For each of 13 crystals that contain cobalt, the table gives the entropy at 298 K, Poisson's ratio, transverse speed of sound and minimum optical phonon frequency, computed with PBEsol using the VASP code.

| crystal | entropy at 298 K (J/(K·mol of atoms)) | Poisson's ratio | transverse speed of sound (km/s) | min. optical phonon at Γ (cm⁻¹) |
|---|---|---|---|---|
| LiCoO2 (R-3m) | 13 | 0.260 | 4.230 | 247.07 |
| CoPtSi (half-Heusler) | 27 | 0.341 | 2.613 | 231.84 |
| CoB (Pnma) | 15 | 0.288 | 4.610 | 208.25 |
| CoSi (P2_13) | 20 | 0.275 | 4.323 | 203.22 |
| Co4Si3Ge (R3) | 22 | 0.281 | 3.939 | 184.45 |
| Al2CoCu (Heusler) | 27 | 0.309 | 3.407 | 159.05 |
| NbCo2Rh (P4/mmm) | 29 | 0.265 | 3.776 | 158.84 |
| LiCoSe2 (R-3m) | 31 | 0.276 | 2.426 | 157.86 |
| CoCuO2 (R-3m) | 17 | 0.346 | 3.264 | 140.43 |
| Co2RuSi3 (P4/mmm) | 27 | 0.352 | 3.299 | 118.44 |
| CoBi (NiAs type) | 39 | 0.291 | 2.212 | 108.38 |
| TaCo2Ag (P4/mmm) | 32 | 0.298 | 2.894 | 102.80 |
| CoTe2 (Pnnm) | 36 | 0.289 | 2.453 | 93.17 |

For transverse speed of sound, CoB sits at the upper end of the table with 4.610 km/s and CoBi at the lower end with 2.212 km/s. On the whole, crystals with a higher entropy at 298 K have a lower transverse speed of sound, though the rule is not strict. One pair that breaks the pattern is NbCo2Rh and CoCuO2. Although NbCo2Rh has a higher entropy at 298 K (29 J/(K·mol of atoms), compared with 17 J/(K·mol of atoms) for CoCuO2), its transverse speed of sound is higher (3.776 km/s, compared with 3.264 km/s).